Minimum optical phonon frequency, Young's modulus and volume per atom of crystals that contain gallium

We calculate the minimum optical phonon frequency, Young's modulus and volume per atom of 13 crystals that contain gallium with MACE-MPA-0, using MACE, and collect the results below.

```
crystal,min. optical phonon at Γ (cm⁻¹),Young's modulus (GPa),volume per atom (Å³)
AlGaHg2O4 (P-3m1),-93.43,112.53,13.23
Al2GaIn4As7 (R3m),25.12,61.38,26.93
Ga2In3Sb4As (R3m),27.19,51.79,32.37
AlGa3SbN3 (P3m1),38.93,82.06,15.40
GaIn4Sb4As (Cm),41.05,50.04,33.42
AlGa2InSb4 (Cm),41.60,59.89,31.28
Li4GaIn2Bi (R-3m),42.93,31.50,20.09
GaCuTeSe (Cc),60.99,60.82,25.42
AlGaInP3 (Imm2),76.80,102.61,22.65
Y2ScGaN4 (R-3m),81.89,223.84,12.59
YGaO3 (R32),120.63,156.64,12.47
GaFe2B2 (Cmmm),132.43,256.81,8.98
Al3GaO6 (R3),209.34,323.71,9.03
```

The Young's modulus and the volume per atom mostly move in opposite directions across the table. The trend fails for Al2GaIn4As7 against Li4GaIn2Bi: Al2GaIn4As7 leads in Young's modulus (61.38 GPa against 31.50 GPa), but its volume per atom is larger (26.93 Å³ against 20.09 Å³). The mean volume per atom is 27.79 Å³ over the 6 crystals that contain indium and 13.87 Å³ over the others. At 33.42 Å³, the volume per atom of GaIn4Sb4As is the largest in the set. GaFe2B2 has the smallest, 8.98 Å³. A negative frequency in the phonon table stands for an imaginary frequency. An imaginary mode means the structure is not stable in this form.